# Data set: crystals of space group P-6m2 and their volume per atom, density and formation energy

This exercise uses calculated data for 10 crystals of space group P-6m2. The table gives volume per atom, density and formation energy, obtained with PET-OMAD-S in UPET.

| crystal | volume per atom (Å³) | density (g/cm³) | formation energy (eV/atom) |
|---|---|---|---|
| Sr2ICl3 | 42.0 | 2.69 | −2.160 |
| TaPbSe2 | 23.7 | 9.56 | −0.692 |
| InCuSn2 | 22.6 | 7.63 | 0.088 |
| Sc7Ti | 22.5 | 3.34 | 0.041 |
| CaMg14Ta | 22.4 | 2.60 | 0.117 |
| AgAu2Sn | 21.1 | 12.19 | 0.000 |
| Al4P2S3 | 18.6 | 2.65 | −0.526 |
| CuPt3 | 14.3 | 18.88 | −0.047 |
| Zr5HfN6 | 11.7 | 8.52 | −1.934 |
| Zr5TiN6 | 11.3 | 7.18 | −1.896 |

Sorting by the formation energy does not put the volume per atom in any clear order. The two quantities appear unrelated here. The highest formation energy in the table belongs to CaMg14Ta, at 0.117 eV/atom. The lowest belongs to Sr2ICl3, at −2.160 eV/atom.